Computed surface energy, band gap and mean nearest-neighbour distance: films that contain lead

Listed below are 9 films that contain lead together with their surface energy, band gap and mean nearest-neighbour distance. All values were calculated with r2SCAN using the unnamed plane-wave code.

| crystal | crystal structure | film | surface energy (J/m²) | band gap (eV) | mean nearest-neighbour distance (Å) |
|---|---|---|---|---|---|
| PbSeO3(001) | P2_1/m | 12.8 Å | 0.176 | 3.9 | 1.86 |
| Pb3Se2S(010) | Immm | 12.1 Å | 0.187 | 1.5 | 2.81 |
| RbPb2AsBr2(11-20) | P-6m2 | 4.3 Å | 0.224 | 1.6 | 2.96 |
| PbSe2(100) | I4/mcm | 12.8 Å | 0.377 | 0.3 | 2.62 |
| SnPb2Se3(100) | Immm | 6.4 Å | 0.536 | 0.0 | 2.90 |
| SnPb3O6(11-20) | R-3 | 5.9 Å | 0.572 | 1.6 | 2.08 |
| Si3Ge6SnPb2(10-10) | P31m | 6.2 Å | 0.608 | 0.0 | 2.44 |
| MoPb2(0001) | P6_222 | 15.1 Å | 0.613 | 0.0 | 2.87 |
| Si9Pb(11-20) | R3m | 7.9 Å | 1.327 | 0.0 | 2.36 |

In general, the surface energy is lower where the band gap is larger. SnPb3O6(11-20) and PbSe2(100) go against this. Although the band gap of SnPb3O6(11-20) (1.6 eV) is larger than that of PbSe2(100) (0.3 eV), a higher surface energy is obtained for SnPb3O6(11-20): 0.572 J/m² against 0.377 J/m². Among the listed crystals, the surface energy is highest for Si9Pb(11-20), at 1.327 J/m², and lowest for PbSeO3(001), at 0.176 J/m². The 4 crystals that contain selenium have a mean surface energy of 0.319 J/m², the others one of 0.669 J/m².